Films with (100) faces that contain oxygen, computed mean nearest-neighbour distance, band gap and maximum atomic spin moment

Listed here are 6 films with (100) faces that contain oxygen together with their mean nearest-neighbour distance, band gap and maximum atomic spin moment, each calculated with PBEsol in Quantum ESPRESSO.

```
crystal      crystal structure    film  mean nearest-neighbour distance (Å)  band gap (eV)  max. spin moment of an atom (μB)
TiVO4(100)                Cmmm   6.4 Å                                 1.82          0.000                              0.69
YCrO3(100)                Pnma   8.3 Å                                 1.98          0.314                              2.20
TiCrO4(100)               Cmmm  12.7 Å                                 1.83          0.000                              1.59
VGeO4(100)                Cmmm   9.5 Å                                 1.84          0.000                              0.74
VO2(100)                rutile   4.5 Å                                 1.79          0.000                              0.76
VSnO4(100)                Cmmm  13.0 Å                                 1.90          0.233                              0.76
```

Crystals with a larger band gap tend to have a larger mean nearest-neighbour distance as well. Of the crystals in the table, YCrO3(100) has the largest mean nearest-neighbour distance (1.98 Å) and VO2(100) the smallest (1.79 Å).